Crystals that contain selenium and their calculated density, volume per atom and effective electron mass

For 8 crystals that contain selenium, the density, volume per atom and effective electron mass listed in the table are results of calculations carried out with VASP 6.6.1 at the PBEsol level.

| crystal | structure | density (g/cm³) | volume per atom (Å³) | electron mass (mₑ) |
|---|---|---|---|---|
| Cd4Te3Se | P3m1 | 5.8 | 32.68 | 0.049 |
| Ba4BiPSe | I4mm | 4.9 | 41.87 | 0.093 |
| Cd3SnTeSe3 | P3m1 | 5.4 | 31.30 | 0.110 |
| RbInSe2 | R-3m | 5.3 | 28.28 | 0.130 |
| Mg3Te2Se | Imm2 | 3.7 | 30.78 | 0.175 |
| Mg3CdSe2S2 | Cmm2 | 3.4 | 24.78 | 0.197 |
| CdPbSe2 | Cm | 7.9 | 25.23 | 0.200 |
| HgPb4SeS4 | Cm | 7.9 | 26.10 | 0.213 |

Within this table, the effective electron mass and the density show no clear relation to each other.